### Gap between filled and empty levels and maximum atomic spin moment of point defects in crystals that contain barium

The table below lists the gap between filled and empty levels and maximum atomic spin moment of 11 point defects in crystals that contain barium, all calculated with HSE06@PBE in GPAW. The geometries were taken from an earlier relaxation with PBEsol.

| crystal | crystal structure | defect | gap between filled and empty levels (eV) | max. spin moment of an atom (μB) |
|---|---|---|---|---|
| BaCl2 | Pnma | Cl vacancy (3-fold site), cell of 23 atoms | 0.91 | 0.02 |
| BaBrF | P4/nmm | F vacancy, cell of 23 atoms | 1.09 | 0.03 |
| Ba2BrClF2 | P4mm | F vacancy, cell of 23 atoms | 1.08 | 0.03 |
| BaF2 | fluorite | Li interstitial, cell of 25 atoms | 0.93 | 0.03 |
| BaB2S4 | Cc | B interstitial, cell of 29 atoms | 1.41 | 0.11 |
| BaSe | rock salt | H interstitial, cell of 33 atoms | 1.11 | 0.13 |
| BaCSNCl | P2_1/m | 12.5% As | 1.90 | 0.19 |
| Ba2MgB2O6 | R-3m | 25% Si | 1.95 | 0.20 |
| BaSi6N8 | Imm2 | 12.5% C | 1.46 | 0.21 |
| Ba2SiO4 | Pnma | La-doped, cell of 28 atoms | 1.20 | 0.23 |
| Ba3Sr3P4O16 | C2/m | Cl-doped, cell of 26 atoms | 2.39 | 0.26 |

On the whole, the gap between filled and empty levels follows the maximum atomic spin moment: where the maximum atomic spin moment is larger, the gap between filled and empty levels tends to be larger too. The tendency does not hold for La-doped Ba2SiO4 and BaCSNCl with 12.5% As. Although the maximum atomic spin moment of La-doped Ba2SiO4 is larger (0.23 μB against 0.19 μB), its gap between filled and empty levels is smaller than that of BaCSNCl with 12.5% As (1.20 eV against 1.90 eV). Looking at the gap between filled and empty levels, the values span from 0.91 eV for the Cl vacancy in BaCl2 to 2.39 eV for Cl-doped Ba3Sr3P4O16. Averaged over the 3 crystals that contain oxygen, the gap between filled and empty levels is 1.85 eV, compared with 1.24 eV for the rest.